Calculated defect formation energy, outward shift of the neighbours and maximum shift of a host atom for point defects in crystals that contain fluorine

We ran SevenNet-0+D3(BJ) calculations in SevenNet 0.13.0 on 8 point defects in crystals that contain fluorine, and the table shows the resulting defect formation energy, outward shift of the neighbours and maximum shift of a host atom.

```
crystal     crystal structure                                                               defect  defect formation energy (eV)  mean outward shift of neighbours (Å)  max. shift of a host atom (Å)
Li2ZrF6                 P-31m                                         Li vacancy, cell of 26 atoms                          6.42                                  0.09                          0.163
ZnF2                     Pbcn                                         Zn vacancy, cell of 23 atoms                          0.64                                  0.15                          0.179
CdPtF6                    R-3                                         Cd vacancy, cell of 31 atoms                          5.75                                  0.02                          0.059
RbBe2BO3F2                R32                                          B vacancy, cell of 35 atoms                         10.95                                  0.02                          0.076
CaF2                 fluorite                                         Ca vacancy, cell of 23 atoms                          1.94                                  0.19                          0.190
NaF                 rock salt                                         Na vacancy, cell of 31 atoms                          0.04                                  0.13                          0.129
LiHF2                    R-3m  H vacancy, −2% biaxial strain in the (0001) plane, cell of 31 atoms                          2.57                                  0.15                          0.149
KMgF3        cubic perovskite                                         Mg vacancy, cell of 39 atoms                         12.22                                  0.09                          0.164
```

There is a general tendency for the maximum shift of a host atom to be larger in crystals whose outward shift of the neighbours is larger, with some exceptions. The tendency does not hold for the H vacancy in LiHF2 and the Mg vacancy in KMgF3. Although the outward shift of the neighbours of the H vacancy in LiHF2 is larger (0.15 Å against 0.09 Å), its maximum shift of a host atom is smaller than that of the Mg vacancy in KMgF3 (0.149 Å against 0.164 Å).